# Crystals that contain sodium: density and minimum direct gap

Listed below are 14 crystals that contain sodium together with their density and minimum direct gap, as calculated in GPAW 26.7.0 at the PBEsol level.

```
crystal     structure  density (g/cm³)  minimum direct gap (eV)
CsNaGeF6        F-43m              3.7                      5.8
NaTlGeF6        F-43m              4.8                      5.1
K3NaSe2O6         P-3              3.2                      4.6
NaLaZr2O6      P4/mmm              5.4                      3.3
Na2In2GeS6         Cc              3.2                      2.2
Na2SnCl6        Fm-3m              2.7                      2.2
NaAgCl2          Amm2              3.8                      2.0
Na4SnO3            Cc              3.2                      2.0
NaAgO          I4/mmm              4.8                      1.4
NaS          P6_3/mmc              2.1                      1.2
Na3LiS4          P3m1              2.1                      1.1
Na2PdC2         P-3m1              3.3                      0.8
NaCuTe         P4/nmm              5.4                      0.7
NaIn3P2Te2      P-4m2              4.6                      0.4
```

The 3 crystals that contain sulfur have a mean density of 2.5 g/cm³, the others a mean of 4.1 g/cm³. We find no clear pattern linking the minimum direct gap to the density in this set.

Whether all of these crystals can be made is not something these calculations reveal, and some exist only on paper.